The table below lists the density of states near the Fermi level and work function of 16 films with (0001) faces, calculated with PBE in Quantum ESPRESSO.

| crystal | crystal structure | film | DOS within 0.2 eV of the Fermi level (states/eV per atom) | work function (eV) |
|---|---|---|---|---|
| La3Y(0001) | P6_3/mmc | 9.0 Å | 2.502 | 3.2 |
| NbCo3(0001) | P6_3/mmc | 4.1 Å | 1.940 | 4.7 |
| NiRu(0001) | – | 9 Å, Ni at the surface | 1.528 | 4.8 |
| CuRu(0001) | – | 8 Å, Ru at the surface | 1.394 | 5.5 |
| FeCo2(0001) | P-3m1 | 18.5 Å | 1.174 | 5.0 |
| TcW(0001) | – | 9 Å, W at the surface | 1.151 | 5.2 |
| Zr(0001) | P6/mmm | 14.7 Å | 1.135 | 3.4 |
| ZnPd3(0001) | P6_3/mmc | 9.0 Å | 1.049 | 4.9 |
| Tc(0001) | hcp | 8.8 Å | 0.728 | 4.7 |
| Sn2Pb3(0001) | – | 15 Å, Sn at the surface | 0.676 | 4.0 |
| Mg3Au(0001) | P6_3/mmc | 8.6 Å | 0.380 | 3.2 |
| In2Ag3(0001) | – | 12 Å, In at the surface | 0.335 | 3.8 |
| NbC(0001) | P6_3/mmc | 6.7 Å | 0.325 | 3.5 |
| Pt2Si3(0001) | P6_3/mmc | 18.1 Å | 0.316 | 4.3 |
| Te5S2(0001) | – | 14 Å, S at the surface | 0.307 | 5.5 |
| Ag(0001) | P6_3/mmc | 12.1 Å | 0.287 | 4.5 |

Ag(0001) shows the lowest density of states near the Fermi level (0.287 states/eV per atom), and La3Y(0001) the highest (2.502 states/eV per atom). Comparing the work function with the density of states near the Fermi level across the table, no consistent relation emerges.